**Elemental crystals: density and volume per atom**

For 7 elemental crystals, the density and volume per atom were calculated with revPBE in VASP and collected in the table below.

```json
[
  {"crystal": "Ru", "structure": "diamond", "density (g/cm³)": 8.16, "volume per atom (Å³)": 20.57},
  {"crystal": "Hg", "structure": "diamond", "density (g/cm³)": 7.64, "volume per atom (Å³)": 43.57},
  {"crystal": "Ge", "structure": "Pm-3n", "density (g/cm³)": 5.94, "volume per atom (Å³)": 20.30},
  {"crystal": "Ga", "structure": "Cmcm", "density (g/cm³)": 5.87, "volume per atom (Å³)": 19.73},
  {"crystal": "Sb", "structure": "diamond", "density (g/cm³)": 4.61, "volume per atom (Å³)": 43.90},
  {"crystal": "Be", "structure": "P6/mmm", "density (g/cm³)": 1.81, "volume per atom (Å³)": 8.26},
  {"crystal": "Rb", "structure": "bcc", "density (g/cm³)": 1.43, "volume per atom (Å³)": 99.35}
]
```

Across these crystals, the density and the volume per atom varied without any clear relation to each other. Densities were computed from two quantities: the mean atomic mass in u and the volume per atom in Å³. Dividing the first by the second and multiplying by 1.6605 gave the density in g/cm³. The volume per atom was largest for Rb and smallest for Be, with values of 99.35 Å³ and 8.26 Å³.